Calculated density, lattice parameter b and mean nearest-neighbour distance of crystals of space group Cmmm that contain tungsten

The table lists the density, lattice parameter b and mean nearest-neighbour distance of 6 crystals of space group Cmmm that contain tungsten, calculated with RPBE in VASP. The mean atomic masses listed are formula-based values, not calculation results.

\begin{tabular}{lrrrr}
\hline
crystal & mean atomic mass (u) & density (g/cm³) & b (Å) & mean nearest-neighbour distance (Å) \\
\hline
AgW & 145.9 & 14.07 & 4.541 & 2.722 \\
NbW & 138.4 & 13.37 & 4.583 & 2.810 \\
HfWO4 & 71.1 & 9.52 & 7.042 & 2.057 \\
WMoO4 & 57.3 & 8.33 & 7.090 & 1.992 \\
VWO4 & 49.8 & 7.44 & 6.911 & 1.984 \\
TiWO4 & 49.3 & 7.24 & 6.980 & 2.006 \\
\hline
\end{tabular}

The ranking by density coincides with the ranking by mean atomic mass without exception. The highest density is found for AgW, the lowest density for TiWO4.